## Numerical experiment: maximum zone-centre phonon frequency without LO shift, elastic constant C13, elastic constant C33 and elastic constant C12 of crystals that contain oxygen

In this experiment 13 crystals that contain oxygen were calculated with LDA in the unnamed code, and their maximum zone-centre phonon frequency without LO shift, elastic constant C13, elastic constant C33 and elastic constant C12 are set out below. Calculations such as these leave open whether all of the crystals can be produced. Some exist only on paper.

\begin{tabular}{lrrrrr}
\hline
crystal & structure & max. phonon at Γ, no LO shift (cm⁻¹) & C13 (GPa) & C33 (GPa) & C12 (GPa) \\
\hline
AlGaIn2O6 & P-6m2 & 737 & 147.5 & 321.6 & 166.8 \\
NaTaNbCuO6 & R3 & 889 & 144.1 & 262.0 & 169.1 \\
LaLuAl2O6 & P4/mmm & 853 & 135.2 & 408.0 & 149.7 \\
LaScAl2O6 & P4/mmm & 914 & 129.7 & 404.9 & 157.3 \\
Ca2TiRuO6 & P4/mmm & 857 & 118.2 & 442.6 & 185.3 \\
Sc2CdSnO6 & P-6m2 & 698 & 109.9 & 149.5 & 199.5 \\
Ag2GePbO4 & P-3m1 & 544 & 107.0 & 321.4 & 60.4 \\
AlInO3 & R3c & 694 & 100.9 & 265.2 & 167.2 \\
SrCaSn2O6 & P4/mmm & 817 & 89.0 & 345.6 & 91.8 \\
Na2TaNbO6 & P4/mmm & 907 & 76.7 & 484.0 & 76.8 \\
ReMoO6 & P4/mmm & 970 & 52.6 & 670.6 & 287.5 \\
Sb2SeO2 & I4/mmm & 429 & 52.4 & 139.9 & 99.0 \\
CuSnO2 & P4mm & 578 & 24.0 & 13.3 & 100.7 \\
\hline
\end{tabular}

- The maximum zone-centre phonon frequency without LO shift ranges from 429 cm⁻¹ for Sb2SeO2 to 970 cm⁻¹ for ReMoO6.
- Sorting the table by elastic constant C33 shows the maximum zone-centre phonon frequency without LO shift increasing for the most part.
- An exception is AlGaIn2O6: its elastic constant C33 is higher than that of NaTaNbCuO6 (321.6 GPa against 262.0 GPa), yet its maximum zone-centre phonon frequency without LO shift is lower (737 cm⁻¹ against 889 cm⁻¹).